Crystals of four elements: densities of states near the Fermi level

We calculated the densities of states near the Fermi level for 10 crystals of four elements with PBE+SOC in SIESTA, and the results are listed below. A different method, PBE, was used earlier to relax the crystal structures. Unlike the other columns, the mean atomic mass is not calculated from the crystal structure but from the formula alone.

| crystal | structure | DOS within 0.2 eV of the Fermi level (states/eV per atom) | mean atomic mass (u) |
|---|---|---|---|
| Sc2AlGaSb4 | P4/mmm | 0.50 | 84.21 |
| Ba3Hg3As2P | P-6 | 0.41 | 132.73 |
| Ca3Hg3As2P | P-6 | 0.39 | 100.31 |
| Sr3Hg3As2P | P-6 | 0.38 | 116.16 |
| InCdAgSb2 | Cmc2_1 | 0.36 | 115.72 |
| Sc2AlGaP4 | P4/mmm | 0.27 | 38.81 |
| ZrHf4C2N3 | Imm2 | 0.27 | 87.12 |
| AlBPN | Pm | 0.11 | 20.69 |
| GaBPN | Pm | 0.07 | 31.38 |
| K2HgSnCl6 | P4/mmm | 0.06 | 61.02 |

The highest density of states near the Fermi level belongs to Sc2AlGaSb4 (0.50 states/eV per atom), and the lowest to K2HgSnCl6 (0.06 states/eV per atom). As a general tendency, the mean atomic mass is higher where the density of states near the Fermi level is higher. Sc2AlGaSb4 and Sr3Hg3As2P go against this. With 0.50 states/eV per atom, Sc2AlGaSb4 has the higher density of states near the Fermi level (for Sr3Hg3As2P it is 0.38 states/eV per atom), but the mean atomic mass of Sc2AlGaSb4, 84.21 u, is lower than that of Sr3Hg3As2P, 116.16 u. If you take only the 3 crystals that contain nitrogen, their density of states near the Fermi level averages 0.15 states/eV per atom, compared with 0.34 states/eV per atom for the rest. For Ca3Hg3As2P 0.39 states/eV per atom, Sr3Hg3As2P 0.38 states/eV per atom, Ba3Hg3As2P 0.41 states/eV per atom, where one element moves down its group and the rest stays the same, the density of states near the Fermi level does not follow a single direction.